Net spin moments per atom of crystals with the Heusler structure that contain nickel

Calculations with r2SCAN in the unnamed code give the net spin moments per atom shown here. The set holds 8 crystals with the Heusler structure that contain nickel. One column is different. The mean atomic mass comes from the formula, not from the calculations.

```
crystal  mean atomic mass (u)  net moment per atom (μB)
MnNi2Sb                 73.52                      1.08
MnNi2Sn                 72.76                      1.12
MnInNi2                 71.79                      1.22
MnGaNi2                 60.51                      1.19
MnNi2P                  50.82                      1.06
Al2CoNi                 42.90                      0.30
Al2FeNi                 42.13                      0.20
TiAl2Ni                 40.13                      0.49
```

Mean atomic mass and net spin moment per atom tend to move together. Where the mean atomic mass is higher, the net spin moment per atom is mostly larger. One exception is MnNi2Sb compared with MnInNi2. The mean atomic mass of MnNi2Sb is higher (73.52 u against 71.79 u). Its net spin moment per atom, 1.08 μB, is still smaller than the 1.22 μB of MnInNi2. The largest net spin moment per atom belongs to MnInNi2 (1.22 μB). The smallest net spin moment per atom belongs to Al2FeNi (0.20 μB).